The following table gives calculated values of volume per atom, Fermi velocity and lattice parameter b for 10 crystals of space group Pmmm. All calculations used WC and were run in GPAW.

| crystal | volume per atom (Å³) | mean Fermi velocity (×10⁵ m/s) | b (Å) |
|---|---|---|---|
| TaNbW2 | 16.552 | 6.4 | 4.54 |
| TaW2Mo | 16.082 | 7.6 | 4.48 |
| FeNiPdPt | 13.194 | 3.2 | 3.80 |
| AlCuAgPt | 14.314 | 6.9 | 3.86 |
| TiAlCoMo | 13.676 | 3.1 | 4.06 |
| Cu3Pt | 12.533 | 7.0 | 3.54 |
| Nb2AlCu | 15.518 | 3.8 | 4.00 |
| Cu3Ru | 12.138 | 4.1 | 3.71 |
| InCuAgPt | 15.838 | 7.5 | 3.93 |
| TaVW2 | 15.565 | 5.0 | 4.45 |

A larger lattice parameter b mostly goes with a larger volume per atom in this table. The trend does not hold for every pair. TiAlCoMo has the larger lattice parameter b (4.06 Å against 3.93 Å), yet its volume per atom is smaller than that of InCuAgPt (13.676 Å³ against 15.838 Å³). Of all entries, TaNbW2 has the largest volume per atom (16.552 Å³) and Cu3Ru the smallest (12.138 Å³).